Computed Young's modulus and transverse speed of sound for crystals that contain indium

This entry records the Young's modulus and transverse speed of sound of 16 crystals that contain indium. The values came from MACE-MPA-0 calculations run in MACE.

| crystal | structure | Young's modulus (GPa) | transverse speed of sound (km/s) |
|---|---|---|---|
| Y6ScInN8 | P2/m | 266 | 4.309 |
| LuSc2InN4 | P2/m | 328 | 4.288 |
| Al3Ga4InO12 | R3 | 243 | 4.083 |
| AlGaInN3 | Imm2 | 205 | 3.779 |
| MgAlInO4 | R3m | 175 | 3.753 |
| ScAlIn2O6 | P-6m2 | 181 | 3.578 |
| ScInO3 | Cc | 172 | 3.417 |
| Y2GaInO6 | P-6m2 | 167 | 3.372 |
| Ti2In | P6_3/mmc | 149 | 3.029 |
| ScIn2Cu3O6 | C2/m | 92 | 2.469 |
| Ga3InSbAs2P | Pmm2 | 74 | 2.380 |
| Al3InSb4 | Pmm2 | 58 | 2.228 |
| AlInSe3 | R32 | 51 | 1.871 |
| Na5InSe4 | P2_1/m | 24 | 1.643 |
| LiInTeSe | P3m1 | 34 | 1.525 |
| InAuSb2 | P-4m2 | 21 | 1.028 |

In most cases, a crystal with a higher transverse speed of sound also showed a higher Young's modulus. Against this tendency, the Young's modulus of Y6ScInN8 (266 GPa) was lower than that of LuSc2InN4 (328 GPa), even though Y6ScInN8 had the higher transverse speed of sound (4.309 km/s against 4.288 km/s). LuSc2InN4 came out with the highest Young's modulus (328 GPa), while InAuSb2 had the lowest Young's modulus (21 GPa). Mean Young's modulus: 266 GPa for the 3 crystals that contain nitrogen, 111 GPa for the others.